### Calculated mean nearest-neighbour distance, density and maximum atomic spin moment for crystals of three elements

Calculated with PBE in VASP 6.6.1, the mean nearest-neighbour distance, density and maximum atomic spin moment of 9 crystals of three elements are collected in the table below. The mean atomic mass is not a calculated result but follows from the formula.

```
crystal	structure	mean nearest-neighbour distance (Å)	mean atomic mass (u)	density (g/cm³)	max. spin moment of an atom (μB)
CrFeS2	P-3m1	2.440	43.0	4.8	2.936
NdAlO3	R-3c	2.007	43.8	6.8	2.830
CoMoSi4	Cmmm	2.544	44.5	5.7	0.706
Mn2CdNi	P4/mmm	2.634	70.2	7.7	3.652
MgCr4Te8	R-3m	2.742	96.4	5.9	3.041
HfFeNi	Imma	2.576	97.7	11.6	1.649
HfMoSe4	P4/mmm	2.766	98.4	7.4	1.750
MnCoPt	P3m1	2.528	103.0	12.7	3.313
FeCo3Pt4	P-4m2	2.612	126.6	15.5	2.865
```

No clear relation between maximum atomic spin moment and density can be seen in this table. Of all entries, Mn2CdNi has the largest maximum atomic spin moment, at 3.652 μB, and CoMoSi4 the smallest, at 0.706 μB.